## Calculated c-axis lattice thermal conductivity at 300 K, volume per atom and density of crystals that contain scandium

Listed below are the c-axis lattice thermal conductivity at 300 K, volume per atom and density of 10 crystals that contain scandium, as calculated in UPET 0.3.1 with PET-OMat-S. Whereas the other quantities were calculated, the mean atomic mass is fixed by the chemical formula.

```
crystal    structure  mean atomic mass (u)  c-axis lattice thermal conductivity at 300 K (W/(m K))  volume per atom (Å³)  density (g/cm³)
ScGaN2         P-4m2                    36                                                   35.85                13.229             4.48
Sc2InN3       I4/mmm                    41                                                    9.46                12.058             5.66
ScAl2GaN4       R-3m                    28                                                    4.83                 9.546             4.89
ScAlN2          R-3m                    25                                                   14.92                 9.990             4.15
YScAlN3         P3m1                    34                                                    6.72                11.534             4.87
ScVO4       I4_1/amd                    27                                                    2.91                12.186             3.63
Y2ScInN4        R-3m                    49                                                    5.26                13.480             6.06
Y2ScAlN4        R-3m                    38                                                    3.96                12.335             5.15
ScAl2InN4        R3m                    34                                                    5.26                10.342             5.41
ScAl2GaN4        I-4                    28                                                   35.71                11.878             3.93
```

There is no evident relation in this table between the density of a crystal and its c-axis lattice thermal conductivity at 300 K. Of the crystals in the table, ScGaN2 has the highest c-axis lattice thermal conductivity at 300 K (35.85 W/(m K)) and ScVO4 the lowest (2.91 W/(m K)). Among the 3 crystals that contain gallium, the c-axis lattice thermal conductivity at 300 K averages 25.46 W/(m K), whereas the remaining crystals average 6.93 W/(m K).